## Computed maximum gap near the Fermi level and maximum atomic spin moment, point defects in crystals that contain oxygen

We calculate the maximum gap near the Fermi level and maximum atomic spin moment of 9 point defects in crystals that contain oxygen with BLYP, using SIESTA 5.4.2, and collect the results in the table below. The crystal structures used here are relaxed beforehand with PBEsol.

```json
[
  {"crystal": "MnSnO4", "crystal structure": "P2/m", "defect": "O vacancy (3-fold site), cell of 23 atoms", "max. gap near the Fermi level (eV)": 0.29, "max. spin moment of an atom (μB)": 2.9},
  {"crystal": "MgCoGeO4", "crystal structure": "Imma", "defect": "O vacancy (next to 1 Co, 1 Ge and 2 Mg), cell of 27 atoms", "max. gap near the Fermi level (eV)": 0.23, "max. spin moment of an atom (μB)": 2.5},
  {"crystal": "BaMnO3", "crystal structure": "P6_3/mmc", "defect": "Mn vacancy, cell of 39 atoms", "max. gap near the Fermi level (eV)": 0.50, "max. spin moment of an atom (μB)": 2.5},
  {"crystal": "Li2TiSiO5", "crystal structure": "P4/nmm", "defect": "Li-on-Ti antisite, cell of 36 atoms", "max. gap near the Fermi level (eV)": 3.04, "max. spin moment of an atom (μB)": 1.2},
  {"crystal": "Y2O3", "crystal structure": "C2/m", "defect": "Ta-doped, cell of 45 atoms", "max. gap near the Fermi level (eV)": 3.64, "max. spin moment of an atom (μB)": 1.0},
  {"crystal": "SnSeO4", "crystal structure": "Pnma", "defect": "In-doped, cell of 24 atoms", "max. gap near the Fermi level (eV)": 0.94, "max. spin moment of an atom (μB)": 0.6},
  {"crystal": "GaCuW2O8", "crystal structure": "P2", "defect": "F-doped, cell of 24 atoms", "max. gap near the Fermi level (eV)": 0.48, "max. spin moment of an atom (μB)": 0.5},
  {"crystal": "Li2TaNbO6", "crystal structure": "R3", "defect": "Li vacancy (site 2 of 2), cell of 39 atoms", "max. gap near the Fermi level (eV)": 3.18, "max. spin moment of an atom (μB)": 0.1},
  {"crystal": "ZrO2", "crystal structure": "P4_2/nmc", "defect": "Ga-doped, cell of 24 atoms", "max. gap near the Fermi level (eV)": 3.98, "max. spin moment of an atom (μB)": 0.1}
]
```

Most crystals that have a larger maximum atomic spin moment show a smaller maximum gap near the Fermi level. The tendency does not hold for the Li-on-Ti antisite in Li2TiSiO5 and F-doped GaCuW2O8. With 1.2 μB against 0.5 μB, the Li-on-Ti antisite in Li2TiSiO5 has the larger maximum atomic spin moment, yet its maximum gap near the Fermi level (3.04 eV) is larger than that of F-doped GaCuW2O8 (0.48 eV).